### Mean nearest-neighbour distance, density and band gap for a set of crystals of space group Amm2 that contain sulfur

For 9 crystals of space group Amm2 that contain sulfur, the table gives the mean nearest-neighbour distance, density and band gap as calculated with PBE+D3 in CP2K.

| crystal | mean nearest-neighbour distance (Å) | density (g/cm³) | band gap (eV) |
|---|---|---|---|
| CuBiS2 | 2.4952 | 6.945 | 0.00 |
| CuSbS2 | 2.4736 | 5.415 | 0.00 |
| Zn4Te2SeS | 2.4649 | 5.243 | 0.87 |
| Zn4Se3S | 2.3960 | 4.998 | 1.34 |
| Cd4SeS3 | 2.5645 | 4.913 | 0.81 |
| ZnCd3SeS3 | 2.4585 | 4.832 | 1.04 |
| Zn2Cd2SeS3 | 2.4178 | 4.745 | 1.01 |
| Zn3CdSeS3 | 2.3904 | 4.611 | 1.06 |
| CuPS2 | 2.3616 | 4.191 | 0.00 |

In the table, Cd4SeS3 has the largest mean nearest-neighbour distance, at 2.5645 Å, and CuPS2 has the smallest mean nearest-neighbour distance, at 2.3616 Å. The mean nearest-neighbour distance and the density tend to rise together.

An exception: Cd4SeS3, with a larger mean nearest-neighbour distance than CuSbS2 (2.5645 Å against 2.4736 Å), has a density of 4.913 g/cm³, which is lower than the 5.415 g/cm³ of CuSbS2. Another counterexample: the mean nearest-neighbour distance is larger for ZnCd3SeS3 (2.4585 Å) than for Zn4Se3S (2.3960 Å), whereas the density is lower for ZnCd3SeS3 (4.832 g/cm³) than for Zn4Se3S (4.998 g/cm³).